For each of the 7 point defects in crystals that contain tungsten below, the outward shift of the neighbours, defect formation energy and maximum shift of a host atom were calculated with MACE-MPA-0+D3(BJ), using MACE.

```json
[
  {"crystal": "WSeS", "crystal structure": "P-6m2", "defect": "Se-on-W antisite (next to 6 Se), cell of 24 atoms", "mean outward shift of neighbours (Å)": 0.138, "defect formation energy (eV)": 4.10, "max. shift of a host atom (Å)": 0.23},
  {"crystal": "W4Se5S3", "crystal structure": "P3m1", "defect": "Se-on-W antisite (site 3 of 4), cell of 36 atoms", "mean outward shift of neighbours (Å)": 0.118, "defect formation energy (eV)": 4.22, "max. shift of a host atom (Å)": 0.20},
  {"crystal": "W4Se7S", "crystal structure": "P3m1", "defect": "Se vacancy (site 3 of 7), cell of 35 atoms", "mean outward shift of neighbours (Å)": 0.033, "defect formation energy (eV)": 3.00, "max. shift of a host atom (Å)": 0.04},
  {"crystal": "WMoS4", "crystal structure": "Pm", "defect": "W-on-Mo antisite, cell of 36 atoms", "mean outward shift of neighbours (Å)": 0.002, "defect formation energy (eV)": 0.07, "max. shift of a host atom (Å)": 0.01},
  {"crystal": "WMoTe2S2", "crystal structure": "P-6m2", "defect": "S vacancy, cell of 23 atoms", "mean outward shift of neighbours (Å)": -0.015, "defect formation energy (eV)": 3.70, "max. shift of a host atom (Å)": 0.06},
  {"crystal": "WMoSe2S2", "crystal structure": "Cm", "defect": "S vacancy (site 3 of 4), cell of 23 atoms", "mean outward shift of neighbours (Å)": -0.091, "defect formation energy (eV)": 3.33, "max. shift of a host atom (Å)": 0.15},
  {"crystal": "WMoSe4", "crystal structure": "P-6m2", "defect": "W vacancy, cell of 23 atoms", "mean outward shift of neighbours (Å)": -0.107, "defect formation energy (eV)": 3.06, "max. shift of a host atom (Å)": 0.15}
]
```

The Se-on-W antisite in WSeS has the largest maximum shift of a host atom in the table, at 0.23 Å, while the W-on-Mo antisite in WMoS4 has the smallest, at 0.01 Å. The maximum shift of a host atom and the defect formation energy tend to go up and down together across the table. The tendency does not hold for the S vacancy in WMoTe2S2 and the W vacancy in WMoSe4. Although the S vacancy in WMoTe2S2 has a higher defect formation energy (3.70 eV, against 3.06 eV for the W vacancy in WMoSe4), its maximum shift of a host atom of 0.06 Å is smaller than the 0.15 Å of the W vacancy in WMoSe4. These are neutral defects, with energies calculated for atoms exchanged with the pure elements.